Work function and mean nearest-neighbour distance for a set of films that contain germanium

This table contains work function and mean nearest-neighbour distance of 11 films that contain germanium. The values come from PBEsol calculations run in VASP 6.6.1.

| crystal | crystal structure | film | work function (eV) | mean nearest-neighbour distance (Å) |
|---|---|---|---|---|
| SrNi2Ge2(100) | I4/mmm | 8.3 Å | 3.954 | 2.46 |
| Pt4Si2GePb(010) | – | 12 Å, Pb at the surface | 4.176 | 2.43 |
| Ta2Si3Ge(010) | Amm2 | 9.3 Å | 4.213 | 2.64 |
| Hf3ZnGe2(101) | – | 8 Å, Zn at the surface | 4.240 | 2.68 |
| WSiGe(110) | I4mm | 11.5 Å | 4.414 | 2.55 |
| Ta2W5Si5Ge3(100) | – | 8 Å, Ta at the surface | 4.437 | 2.59 |
| Ti2Ni2SiGe(010) | P2_1/m | 7.3 Å | 4.497 | 2.36 |
| Co2SiGe(100) | P2_1 | 17.9 Å | 4.585 | 2.32 |
| Ni2SiGe(010) | Pmn2_1 | 15.7 Å | 4.683 | 2.30 |
| Pa3Ge2C4(001) | – | 9 Å, Ge at the surface | 4.854 | 1.99 |
| Si4GeC(010) | Imm2 | 5.4 Å | 5.115 | 2.14 |

A larger mean nearest-neighbour distance mostly goes with a smaller work function in this table. Hf3ZnGe2(101) and SrNi2Ge2(100) do not follow this tendency. Hf3ZnGe2(101) has the larger mean nearest-neighbour distance (2.68 Å against 2.46 Å), but its work function is larger (4.240 eV against 3.954 eV).